## Overview of crystals with the zinc-blende structure with calculated formation energy, density and lattice parameter a

We calculate the formation energy, density and lattice parameter a of 11 crystals with the zinc-blende structure with PET-OMat-S, using UPET 0.3.1, and collect the values in the table below. The mean atomic mass in the table follows from the formula and is not a calculated result.

```
crystal  mean atomic mass (u)  formation energy (eV/atom)  density (g/cm³)  a (Å)
PdSb                   114.09                      -0.063              7.0  6.010
NbP                     61.94                      -0.069              4.7  5.591
NiSb                    90.23                       0.197              6.5  5.691
CdSb                   117.09                       0.170              5.5  6.548
CrSb                    86.88                       0.605              5.0  6.127
TiAs                    61.39                      -0.269              4.3  5.758
TiS                     39.96                      -0.974              3.3  5.451
ZnN                     39.69                       0.555              5.5  4.577
AgSe                    93.42                       0.076              5.8  5.966
MgS                     28.18                      -1.421              2.0  5.696
HfC                     95.25                      -0.376              9.9  5.035
```

MgS marks the lower end of the density values with 2.0 g/cm³, and HfC the upper end with 9.9 g/cm³. Ranking the crystals by mean atomic mass and by density gives broadly similar orders, with a higher mean atomic mass usually meaning a higher density. Counter to this tendency, the density of NbP (4.7 g/cm³) is lower than that of ZnN (5.5 g/cm³), even though the mean atomic mass of NbP is higher (61.94 u vs 39.69 u). The atoms of NbP are heavier on average, yet NbP is less dense than ZnN. They take up more room, 21.8 Å³ per atom against 12.0 Å³, and since density is the mean atomic mass divided by the volume per atom, this accounts for the difference.